Table of density and band gap for 12 crystals with the rock-salt structure. The calculations were done in the unnamed code with PBE+D3(BJ). The mean atomic mass is not a calculated result. It follows directly from the formula.

```
crystal  density (g/cm³)  band gap (eV)  mean atomic mass (u)
ZrB                  5.9            0.0                  51.0
RbCl                 2.8            5.0                  60.5
BaO                  6.0            2.0                  76.7
MgO                  3.6            4.8                  20.2
TiC                  5.0            0.0                  29.9
SnS                  5.2            0.7                  75.4
RbBr                 3.4            4.3                  82.7
MgS                  2.7            2.9                  28.2
MgSe                 4.3            1.9                  51.6
KF                   2.5            6.2                  29.0
InP                  5.9            0.0                  72.9
CaS                  2.7            2.3                  36.1
```

In most cases the crystal with the larger band gap has the lower density. Not every pair follows it. For BaO the band gap is 2.0 eV and for TiC it is 0.0 eV, but the density of BaO (6.0 g/cm³) is higher than that of TiC (5.0 g/cm³). Swapping one element for the next one down its group lowers the band gap each time: MgO 4.8 eV, MgS 2.9 eV, MgSe 1.9 eV. Usually the band gaps from PBE+D3(BJ) fall below the measured ones.